**Minimum optical phonon frequency, longitudinal speed of sound and elastic constant C13 of crystals that contain copper, calculated values**

The following table reports calculated minimum optical phonon frequency, longitudinal speed of sound and elastic constant C13 for 11 crystals that contain copper. The calculations were made with PBEsol, and Quantum ESPRESSO 7.5 was used throughout.

| crystal | structure | min. optical phonon at Γ (cm⁻¹) | longitudinal speed of sound (km/s) | C13 (GPa) |
|---|---|---|---|---|
| Ta2Cu | P4/mmm | 52.0 | 4.260 | 135 |
| InCuO2 | R-3m | 125.0 | 5.381 | 111 |
| GaCuO2 | R-3m | 130.1 | 6.333 | 110 |
| Hf2Cu | I4/mmm | 125.8 | 4.074 | 105 |
| YCu5 | P6/mmm | 50.0 | 5.043 | 97 |
| ScCuAs2 | P4/nmm | 85.9 | 5.262 | 77 |
| SrCu2Si2 | I4/mmm | 93.8 | 5.771 | 64 |
| SrCu2Se2 | I4/mmm | 78.8 | 3.983 | 49 |
| BaCu2Se2 | I4/mmm | 55.9 | 3.834 | 48 |
| CuBr | wurtzite | 33.0 | 3.631 | 44 |
| CuI | wurtzite | 36.3 | 3.449 | 34 |

A tendency is apparent: the longitudinal speed of sound is mostly higher in those crystals where the minimum optical phonon frequency is higher. Compare Hf2Cu and ScCuAs2: the minimum optical phonon frequency is higher for Hf2Cu (125.8 cm⁻¹ against 85.9 cm⁻¹), whereas the longitudinal speed of sound of Hf2Cu is lower (4.074 km/s against 5.262 km/s). This does not follow the tendency.

The minimum optical phonon frequency ranges from 33.0 cm⁻¹ for CuBr to 130.1 cm⁻¹ for GaCuO2. With respect to minimum optical phonon frequency, InCuO2 and Hf2Cu are almost alike, at 125.0 cm⁻¹ and 125.8 cm⁻¹. With respect to longitudinal speed of sound, they are not: 5.381 km/s against 4.074 km/s.